# The effective electron mass, mean nearest-neighbour distance and effective hole mass of crystals that contain bismuth

We calculate the effective electron mass, mean nearest-neighbour distance and effective hole mass of 13 crystals that contain bismuth with PBEsol in VASP 6.6.1, and the following table reports the results.

| crystal | structure | electron mass (mₑ) | mean nearest-neighbour distance (Å) | hole mass (mₑ) |
|---|---|---|---|---|
| Y2ScBiO6 | R3 | 3.917 | 2.171 | 5.601 |
| Li4TaNbVBiO12 | R3 | 1.749 | 1.912 | 2.060 |
| Au2BiS3 | P2_1/c | 1.178 | 2.361 | 0.753 |
| ScBi3O6 | P3m1 | 0.623 | 2.283 | 0.681 |
| VFeBi | half-Heusler | 0.568 | 2.536 | 1.081 |
| BiSbO4 | P2_1/c | 0.500 | 1.997 | 1.215 |
| BiF3 | ReO3 type | 0.429 | 2.258 | 0.265 |
| LaAl2BiO6 | P4/mmm | 0.407 | 2.035 | 1.144 |
| Ca12Bi2Sb3PO3 | Fmm2 | 0.220 | 2.634 | 0.240 |
| Ca8Bi3AsO2 | Amm2 | 0.216 | 2.647 | 0.211 |
| Ca4Bi2O | I4/mmm | 0.197 | 2.686 | 0.177 |
| BiSbSe3 | C2 | 0.173 | 2.717 | 0.481 |
| Al4BiSb3 | Cm | 0.153 | 2.678 | 0.154 |

For the mean nearest-neighbour distance, BiSbSe3 marks the upper end of the table at 2.717 Å, and Li4TaNbVBiO12 marks the lower end at 1.912 Å. A larger mean nearest-neighbour distance tends to go with a smaller effective hole mass in this table. VFeBi and BiF3 depart from the trend. With a mean nearest-neighbour distance of 2.536 Å, VFeBi exceeds BiF3 (2.258 Å), yet the effective hole mass of VFeBi, 1.081 mₑ, is larger than that of BiF3, 0.265 mₑ.

These calculations leave open whether each of the crystals can actually be made, and some are known only on paper.